The values of formation energies shown here for 6 crystals that contain indium were obtained from calculations with PBEsol, run in GPAW. The mean atomic mass depends only on the formula of a crystal and is therefore not part of the calculated results.

```
crystal      structure  mean atomic mass (u)  formation energy (eV/atom)
AlGa2In3Sb6         Cm                103.45                     −0.0917
Al6GaIn           Immm                 43.30                      0.0725
In4TeSeS2         Fmm2                 91.25                     −0.3642
In3Ag6Au5         P3m1                141.18                      0.0061
InAu3Bi4         P-3m1                192.71                     −0.0326
In2TeSe           Ima2                109.05                     −0.3201
```

The highest formation energy in the table belongs to Al6GaIn (0.0725 eV/atom), the lowest to In4TeSeS2 (−0.3642 eV/atom). Within this set, there is no evident tendency linking formation energy with mean atomic mass.